This table reports calculated mean nearest-neighbour distance and Fermi velocity for 16 crystals of space group P4/mmm that contain carbon. The calculations used PBE in VASP.

\begin{tabular}{lrr}
\hline
crystal & mean nearest-neighbour distance (Å) & mean Fermi velocity (×10⁵ m/s) \\
\hline
TaCrC2 & 2.168 & 3.39 \\
Ni2CN & 2.023 & 3.41 \\
CrMoC2 & 2.117 & 3.73 \\
HfVCN & 2.159 & 4.18 \\
TiVC2 & 2.113 & 4.26 \\
ZrAlC2 & 2.234 & 4.44 \\
NbVC2 & 2.167 & 4.98 \\
HfTaSiC & 2.454 & 5.77 \\
TaNbSiC & 2.408 & 5.98 \\
TaMoCN & 2.185 & 6.29 \\
HfMoC2 & 2.234 & 6.49 \\
TaMoC2 & 2.213 & 6.73 \\
ZrHfAsC & 2.553 & 7.22 \\
ZrHfCO & 2.301 & 7.45 \\
ZrNbCN & 2.256 & 7.68 \\
TaNbC2 & 2.246 & 8.47 \\
\hline
\end{tabular}

Among the entries, the largest mean nearest-neighbour distance belongs to ZrHfAsC, at 2.553 Å, and the smallest to Ni2CN, at 2.023 Å. In most cases, the Fermi velocity is higher where the mean nearest-neighbour distance is larger.

TaCrC2 and TiVC2 depart from this tendency. TaCrC2 has the larger mean nearest-neighbour distance (2.168 Å against 2.113 Å), yet its Fermi velocity (3.39 ×10⁵ m/s) is lower than that of TiVC2 (4.26 ×10⁵ m/s). With almost equal mean nearest-neighbour distance, 2.168 Å for TaCrC2 and 2.185 Å for TaMoCN, the two crystals still differ markedly in Fermi velocity, at 3.39 ×10⁵ m/s and 6.29 ×10⁵ m/s.